For 8 crystals of three elements we calculated the band gap, minimum optical phonon frequency and maximum zone-centre phonon frequency without LO shift with PBEsol in Quantum ESPRESSO, and the table collects those values.

```json
[
  {"crystal": "ZnSO4", "structure": "F-43m", "band gap (eV)": 4.5, "min. optical phonon at Γ (cm⁻¹)": -128.44, "max. phonon at Γ, no LO shift (cm⁻¹)": 1154.26},
  {"crystal": "LaYO3", "structure": "R-3c", "band gap (eV)": 4.2, "min. optical phonon at Γ (cm⁻¹)": -132.68, "max. phonon at Γ, no LO shift (cm⁻¹)": 630.07},
  {"crystal": "LiTaO3", "structure": "P6_322", "band gap (eV)": 3.3, "min. optical phonon at Γ (cm⁻¹)": 98.94, "max. phonon at Γ, no LO shift (cm⁻¹)": 860.25},
  {"crystal": "BC2N", "structure": "P222_1", "band gap (eV)": 2.0, "min. optical phonon at Γ (cm⁻¹)": 688.70, "max. phonon at Γ, no LO shift (cm⁻¹)": 1243.29},
  {"crystal": "CsAlS2", "structure": "Fd-3m", "band gap (eV)": 1.8, "min. optical phonon at Γ (cm⁻¹)": -136.89, "max. phonon at Γ, no LO shift (cm⁻¹)": 509.14},
  {"crystal": "Ti4CN3", "structure": "Pm-3m", "band gap (eV)": 0.0, "min. optical phonon at Γ (cm⁻¹)": 279.77, "max. phonon at Γ, no LO shift (cm⁻¹)": 624.74},
  {"crystal": "InCu2Ag", "structure": "P-3m1", "band gap (eV)": 0.0, "min. optical phonon at Γ (cm⁻¹)": 67.90, "max. phonon at Γ, no LO shift (cm⁻¹)": 218.41},
  {"crystal": "Ti3NbN4", "structure": "Pm-3m", "band gap (eV)": 0.0, "min. optical phonon at Γ (cm⁻¹)": 198.18, "max. phonon at Γ, no LO shift (cm⁻¹)": 582.90}
]
```

For the band gap, the 3 crystals that contain oxygen give a mean of 4.0 eV, and all the others a mean of 0.8 eV. So band gap and maximum zone-centre phonon frequency without LO shift tend to rise together, and a larger band gap generally means a higher maximum zone-centre phonon frequency without LO shift.

Against the trend, LaYO3 has a larger band gap than BC2N, 4.2 eV against 2.0 eV, and a maximum zone-centre phonon frequency without LO shift that is lower, 630.07 cm⁻¹ against 1243.29 cm⁻¹. We can write down one more exception with CsAlS2 and Ti4CN3. The band gap is larger for CsAlS2, 1.8 eV compared with 0.0 eV for Ti4CN3. For maximum zone-centre phonon frequency without LO shift, though, the value of CsAlS2, 509.14 cm⁻¹, is lower than the value of Ti4CN3, 624.74 cm⁻¹. One thing to keep in mind when reading the table: the negative phonon frequencies are really imaginary frequencies, and they mean the structure is not stable as it stands.